Calculated maximum shift of a host atom and defect formation energy for point defects in crystals that contain tellurium

For 9 point defects in crystals that contain tellurium, I calculated the maximum shift of a host atom and defect formation energy with PET-OMAD-S in UPET, and the results are in the table below.

```
crystal    crystal structure                                                              defect  max. shift of a host atom (Å)  defect formation energy (eV)
HfSnTe2S2               Imma                                 Sn-on-Hf antisite, cell of 24 atoms                           0.08                         2.675
Cd3TeSeS                P3m1                                   Ar interstitial, cell of 25 atoms                           0.18                         2.266
GeBiSbTe4                  –         Te vacancy (next to 3 Bi and 3 Ge), sheet, cell of 27 atoms                           0.24                         1.437
Pt2TeSe3                   –  Te-on-Pt antisite (next to 3 Se and 3 Te), sheet, cell of 24 atoms                           0.36                         1.399
ZnHg4Te5                 R3m                          Hg vacancy (site 4 of 4), cell of 29 atoms                           0.38                         1.399
CdHg5Te6                P31m                          Hg vacancy (site 1 of 2), cell of 35 atoms                           0.36                         1.387
HgZnTe2                 P3m1                                        Hg vacancy, cell of 35 atoms                           0.43                         1.197
PtTe2              CdI2 type                                 Te-on-Pt antisite, cell of 27 atoms                           0.23                         0.465
Cd3Te2Se                  C2                                 Se-on-Te antisite, cell of 24 atoms                           0.14                        -0.322
```

No clear link shows up between the maximum shift of a host atom and the defect formation energy in this set.